## Crystals that contain nitrogen: calculated density and band gap

For 15 crystals that contain nitrogen, we calculated the density and band gap with BLYP, using SIESTA, and the results are collected in the table below. The column for mean atomic mass is derived from each formula and does not depend on the calculations. It is usual for BLYP to give band gaps that are smaller than those found by measurement.

```
crystal        structure  density (g/cm³)  band gap (eV)  mean atomic mass (u)
Cu6PdRhN2         P4/mmm              8.4           0.00                 61.86
HfN              WC type             12.8           0.00                 96.25
InN          zinc blende              6.3           0.00                 64.41
Ta6CN2             P-31m             14.8           0.00                125.08
TiN            rock salt              5.1           0.00                 30.94
TaNb3C2N2           Pmm2              9.1           0.00                 63.96
NbN            rock salt              7.9           0.00                 53.46
Sc2AlN3            P-3m1              4.0           0.58                 26.49
YAl2Ga4InN8           Cm              5.1           1.54                 40.54
ScGaN2              P3m1              4.3           1.96                 35.67
Y2C3N6              C2/m              3.3           2.36                 27.08
ScAl2GaN4             Pm              3.8           3.05                 28.08
GaAl3N4            P-4m2              3.8           3.28                 25.84
MgZnSi2N4             Pc              3.8           3.39                 25.24
AlN            NiAs type              3.8           4.58                 20.49
```

There is a broad tendency for the density to be higher in crystals whose mean atomic mass is higher. Compare Y2C3N6 with MgZnSi2N4. The mean atomic mass is higher for Y2C3N6 (27.08 u against 25.24 u), but the density of Y2C3N6 is lower (3.3 g/cm³ against 3.8 g/cm³). That Y2C3N6 is less dense than MgZnSi2N4 despite its heavier atoms is explained by the room they occupy, 13.51 Å³ per atom against 11.05 Å³. The density ranges from 3.3 g/cm³ for Y2C3N6 up to 14.8 g/cm³ for Ta6CN2. Of the entries, 5 crystals contain aluminium, and their mean density is 4.1 g/cm³, whereas the remaining crystals average 7.6 g/cm³.